I calculated the mean nearest-neighbour distance and formation energy of 17 crystals of space group Fmm2 with r2SCAN, using the unnamed code, and collect the results in the table below. I obtained the mean atomic mass from the chemical formula alone, not from the calculations.

```
crystal         mean nearest-neighbour distance (Å)  formation energy (eV/atom)  mean atomic mass (u)
Ag3W4                                        2.7181                       0.438                151.28
ZrHfIn3Au3                                   3.0009                      -0.362                150.64
HfTa3Si2                                     2.6224                      -0.640                129.58
ZrTa3Si2                                     2.6320                      -0.633                115.04
TiTa3Si2                                     2.5859                      -0.653                107.81
ZnCd3Te2Se2                                  2.6001                      -0.654                101.97
Li2La2GaIn11                                 3.1362                      -0.356                101.53
SiSn3                                        2.6322                       0.182                 96.05
Sn2Se3S                                      2.5681                      -0.192                 84.40
Ba4Mg2In2Si3Ge                               2.9703                      -0.463                 82.04
MgAg2GeSe2S2                                 2.3792                      -0.586                 66.84
ZnCu2SnSe2S2                                 2.3524                      -0.524                 66.66
Al6Ag2AsP3Te4                                2.5089                      -0.526                 65.99
Ta2V2CN3                                     2.1301                      -1.023                 64.73
Zr2HfSnS2O6                                  2.0761                      -2.708                 53.31
Nb4CN3                                       2.2254                      -1.093                 53.21
AlCo2Ni2Si7                                  2.3013                      -0.445                 38.24
```

I observe a general tendency for the mean nearest-neighbour distance to be larger in crystals whose mean atomic mass is higher, with some exceptions. The trend breaks down for TiTa3Si2 relative to Ba4Mg2In2Si3Ge. Its mean atomic mass is higher, at 107.81 u against 82.04 u, but its mean nearest-neighbour distance is smaller, at 2.5859 Å against 2.9703 Å. A further exception is found for HfTa3Si2 and Li2La2GaIn11: HfTa3Si2 has the higher mean atomic mass (129.58 u against 101.53 u), yet its mean nearest-neighbour distance of 2.6224 Å is smaller than the 3.1362 Å of Li2La2GaIn11.